Computed mean nearest-neighbour distance, band gap, ionisation energy and electron affinity of films that contain sodium

Each row is one of 10 films that contain sodium. The columns hold the mean nearest-neighbour distance, band gap, ionisation energy and electron affinity. We calculated them in VASP with r2SCAN.

```
crystal	crystal structure	film	mean nearest-neighbour distance (Å)	band gap (eV)	ionisation energy (eV)	electron affinity (eV)
NaLaO2(11-20)	R-3m	7.2 Å	2.268	2.912	3.8	0.9
NaCNO(11-20)	R3m	5.2 Å	1.473	5.051	6.2	1.2
NaYbS2(11-20)	R-3m	3.9 Å	2.577	3.611	6.0	2.4
Na3In2CoO6(010)	C2/m	4.7 Å	2.069	0.849	3.9	3.0
NaYS2(11-20)	R-3m	3.9 Å	2.607	3.587	5.8	2.3
Na4SeS(101)	P4/mmm	11.5 Å	2.827	2.817	4.2	1.3
Na2CuF4(010)	P2_1/c	13.8 Å	2.004	1.646	5.5	3.8
NaInSe2(11-20)	R-3m	7.9 Å	2.691	2.313	5.7	3.4
Na3Bi(0001)	P6_3/mmc	9.6 Å	3.137	0.555	2.9	2.4
NaCuSe(100)	P4/nmm	8.1 Å	2.542	0.685	3.5	2.8
```

Crystals with a larger band gap tend to have a higher ionisation energy as well. Compare NaLaO2(11-20) with Na2CuF4(010). The band gap is 2.912 eV for NaLaO2(11-20) and 1.646 eV for Na2CuF4(010). By the tendency, you would expect the opposite of what we find: the ionisation energy of NaLaO2(11-20) is lower, 3.8 eV against 5.5 eV.